### Computed volume per atom, density and minimum direct gap of crystals of two elements

For 15 crystals of two elements I ran r2SCAN calculations in GPAW. The table gives the resulting volume per atom, density and minimum direct gap. The mean atomic mass column comes straight from the formula.

```
crystal    structure  volume per atom (Å³)  density (g/cm³)  mean atomic mass (u)  minimum direct gap (eV)
TlS           I4/mcm                  26.6            7.387                 118.2                      1.3
PdS           P4_2/m                  17.4            6.605                  69.2                      0.3
BaO2          I4/mmm                  16.8            5.569                  56.4                      2.6
BeTe     zinc blende                  22.6            5.020                  68.3                      4.0
GeSe2          I-42d                  28.0            4.557                  76.9                      2.2
Si3Ge5          P3m1                  21.8            4.266                  55.9                      0.7
KSb2            C2/m                  38.5            4.065                  94.2                      1.0
SrBr2       fluorite                  33.9            4.042                  82.5                      5.0
CsH        CsCl type                  27.8            3.996                  67.0                      3.2
SiGe            R-3m                  21.5            3.896                  50.4                      0.8
InCl       rock salt                  32.2            3.881                  75.1                      1.5
Si7Ge5            Cm                  21.2            3.647                  46.6                      0.9
Si3Ge           P2/m                  20.8            3.128                  39.2                      0.8
ScF3       ReO3 type                  16.4            2.583                  25.5                      7.5
Na2S3         Cmc2_1                  21.2            2.222                  28.4                      1.6
```

The mean atomic mass and the volume per atom tend to rise together in this table. PdS and Si3Ge5 go against this. PdS has the higher mean atomic mass (69.2 u against 55.9 u), yet its volume per atom is smaller: 17.4 Å³ against 21.8 Å³. KSb2 has the largest volume per atom in the table, 38.5 Å³. ScF3 has the smallest, 16.4 Å³.